Crystals that contain lead: Poisson's ratio, transverse speed of sound, Young's modulus and formation energy

This memo covers 10 crystals that contain lead. Their Poisson's ratio, transverse speed of sound, Young's modulus and formation energy were calculated with UPET using PET-OMat-S, and the results are tabulated below.

```
crystal             Poisson's ratio  transverse speed of sound (km/s)  Young's modulus (GPa)  formation energy (eV/atom)
ZrCuPb2 (P4/nmm)             0.4182                             1.114                   37.6                       −0.03
Ge5Pb3 (Pmm2)                0.3641                             1.316                   31.4                        0.22
CdPb2Cl6 (P-31m)             0.3494                             1.546                   29.2                       −1.28
CdPb3S4 (R-3m)               0.3406                             1.678                   53.2                       −0.53
Cs2Pb2BrCl5 (Cmmm)           0.3373                             1.368                   20.1                       −1.66
Si2Ge2PbC (Cm)               0.2982                             2.380                   83.1                        0.45
Pb5SeS4 (Immm)               0.2823                             1.833                   64.3                       −0.55
Pb4SeS3 (Pm-3m)              0.2805                             1.824                   63.7                       −0.55
Si4Pb (R3m)                  0.2673                             2.790                   87.1                        0.28
Si6SnPb (R3m)                0.2624                             2.943                   92.5                        0.22
```

There is a general tendency for the formation energy to be higher where the Young's modulus is higher. Pb5SeS4 and Ge5Pb3 are an exception: the Young's modulus of Pb5SeS4 is higher (64.3 GPa against 31.4 GPa), but its formation energy of −0.55 eV/atom is lower than that of Ge5Pb3 (0.22 eV/atom). The highest formation energy belongs to Si2Ge2PbC (0.45 eV/atom) and the lowest to Cs2Pb2BrCl5 (−1.66 eV/atom).